## Density of states near the Fermi level and work function of films that contain silicon

The values in this table are calculated density of states near the Fermi level and work function for 12 films that contain silicon, obtained with PBEsol as implemented in SIESTA.

\begin{tabular}{lrrrr}
\hline
crystal & crystal structure & film & DOS within 0.2 eV of the Fermi level (states/eV per atom) & work function (eV) \\
\hline
NiPtSiGe(100) & Pmn2\_1 & 5.2 Å & 0.44 & 4.51 \\
Mn2NiSi(100) & I-4m2 & 3.6 Å & 1.21 & 3.59 \\
Si3Ge2C(11-20) & P3m1 & 7.3 Å & 0.23 & 4.63 \\
PdSi(100) & Pnma & 11.1 Å & 0.36 & 4.78 \\
CrCoSi2(001) & P2\_1 & 13.6 Å & 0.66 & 3.84 \\
Ni2RuSi6(001) & Immm & 17.4 Å & 0.34 & 4.95 \\
NiPdSiGe(010) & Pmn2\_1 & 10.9 Å & 0.41 & 4.52 \\
WMoSi4(100) & C2/m & 11.7 Å & 0.41 & 4.44 \\
Ni2SiGe(001) & P2\_1/m & 17.0 Å & 0.35 & 4.36 \\
CoNiSi4(100) & P4/nmm & 7.5 Å & 0.41 & 4.92 \\
NiSi(001) & Pnma & 8.3 Å & 0.44 & 4.28 \\
Ni2PtSi3(001) & – & 8 Å, Pt at the surface & 0.38 & 4.63 \\
\hline
\end{tabular}

The largest work function in the table belongs to Ni2RuSi6(001), at 4.95 eV, and the smallest to Mn2NiSi(100), at 3.59 eV. The density of states near the Fermi level and the work function tend to move in opposite directions: a higher density of states near the Fermi level usually goes with a smaller work function. Compare CoNiSi4(100) and Ni2SiGe(001): the density of states near the Fermi level is 0.41 states/eV per atom for CoNiSi4(100) and 0.35 states/eV per atom for Ni2SiGe(001), while the work function is 4.92 eV and 4.36 eV. So the crystal with the higher density of states near the Fermi level here has the larger work function.